Computed elastic constant C12, elastic constant C11 and longitudinal speed of sound for a set of crystals that contain germanium

Calculations with PET-OMat-S in UPET 0.3.1 give the elastic constant C12, elastic constant C11 and longitudinal speed of sound of the 8 crystals that contain germanium listed below.

```
crystal	structure	C12 (GPa)	C11 (GPa)	longitudinal speed of sound (km/s)
Zr6GeBi2	P-62m	77	168	4.4
ZnGeAs2	I-42d	40	91	4.6
Ni2Ir2SiGe	P4mm	185	259	4.9
Co3Ni4Ge4	P3m1	173	268	5.2
Mg2Ge	antifluorite	25	104	5.7
NbW2Si3Ge3	I4mm	130	291	6.1
AlFe2Co4Ge	P4/nmm	80	327	6.1
Mg2TiGeO6	R3	130	311	8.0
```

Mg2TiGeO6 has the highest longitudinal speed of sound in the table, 8.0 km/s, and Zr6GeBi2 has the lowest, at 4.4 km/s. Crystals with a higher longitudinal speed of sound mostly have a higher elastic constant C11 as well. The tendency does not hold for Mg2Ge and Ni2Ir2SiGe. The longitudinal speed of sound of Mg2Ge is higher (5.7 km/s against 4.9 km/s), but its elastic constant C11 is lower (104 GPa against 259 GPa).